The table lists the mean nearest-neighbour distance, ionisation energy, band gap and electron affinity of 8 films that contain fluorine, calculated with PBEsol in VASP 6.6.1.

| crystal | crystal structure | film | mean nearest-neighbour distance (Å) | ionisation energy (eV) | band gap (eV) | electron affinity (eV) |
|---|---|---|---|---|---|---|
| NaPF6(001) | Fm-3m | 7.8 Å | 1.703 | 9.5 | 7.22 | 2.317 |
| SrF2(010) | Pnma | 3.8 Å | 2.365 | 8.4 | 6.92 | 1.486 |
| Li2ZrF6(10-10) | P-31m | 8.6 Å | 1.946 | 8.8 | 6.84 | 1.968 |
| CsScF4(100) | I-4m2 | 12.2 Å | 2.095 | 7.8 | 5.47 | 2.315 |
| SrPbF4(11-20) | R-3m | 4.1 Å | 2.326 | 6.6 | 5.17 | 1.436 |
| Rb2KF3(001) | – | 8 Å, Rb at the surface | 2.679 | 5.5 | 4.85 | 0.680 |
| CaHfO2F2(11-20) | R3m | 3.7 Å | 2.041 | 5.9 | 4.32 | 1.556 |
| PbF2(111) | fluorite | 17.0 Å | 2.490 | 6.6 | 4.10 | 2.460 |

Mean nearest-neighbour distance ranges from 1.703 Å for NaPF6(001) to 2.679 Å for Rb2KF3(001). The tendency is clear but not strict: a higher ionisation energy usually means a smaller mean nearest-neighbour distance. Compare SrF2(010) with CaHfO2F2(11-20): ionisation energy 8.4 eV against 5.9 eV, mean nearest-neighbour distance 2.365 Å against 2.041 Å. The ionisation energy of SrF2(010) is higher, yet its mean nearest-neighbour distance is larger.